# Table: mean nearest-neighbour distance and formation energy of crystals that contain scandium

Here we look at 11 crystals that contain scandium. For each one the table gives mean nearest-neighbour distance and formation energy, calculated with SevenNet-l3i5 using SevenNet.

\begin{tabular}{lrrr}
\hline
crystal & structure & mean nearest-neighbour distance (Å) & formation energy (eV/atom) \\
\hline
ScInN2 & P4/mmm & 2.3023 & -0.790 \\
ScNi2 & cubic Laves & 2.5792 & -0.548 \\
YSc2AlN4 & P2/m & 2.2345 & -1.535 \\
LuScBi2O6 & P3m1 & 2.2659 & -2.262 \\
Sc3InN4 & Cmmm & 2.2734 & -1.372 \\
Sr2ScReO6 & Fm-3m & 2.1605 & -2.653 \\
Ba2ScSbO6 & P4/mmm & 2.1981 & -2.588 \\
Sc2GeTe2Se2 & Imm2 & 2.7352 & -0.993 \\
KScPb2O6 & Amm2 & 2.1810 & -1.441 \\
GdScO3 & P3m1 & 2.1824 & -3.398 \\
ScAl2GaO6 & Cm & 1.8922 & -2.759 \\
\hline
\end{tabular}

- Of all the crystals here, ScNi2 has the highest formation energy, with -0.548 eV/atom. The lowest formation energy is found for GdScO3, with -3.398 eV/atom.
- Compare the columns for formation energy and mean nearest-neighbour distance. Where the formation energy is higher, the mean nearest-neighbour distance is mostly larger too.
- Not every pair fits. Compare Sr2ScReO6 (formation energy -2.653 eV/atom, mean nearest-neighbour distance 2.1605 Å) with GdScO3 (formation energy -3.398 eV/atom, mean nearest-neighbour distance 2.1824 Å). The formation energy is higher for Sr2ScReO6, and yet the mean nearest-neighbour distance is smaller.
- Of the crystals in the table, 6 contain oxygen. These have a mean formation energy of -2.517 eV/atom. The other crystals have a mean of -1.048 eV/atom.

We should keep one limit in mind. These calculations cannot tell us whether every crystal here can actually be made, and some exist only on paper.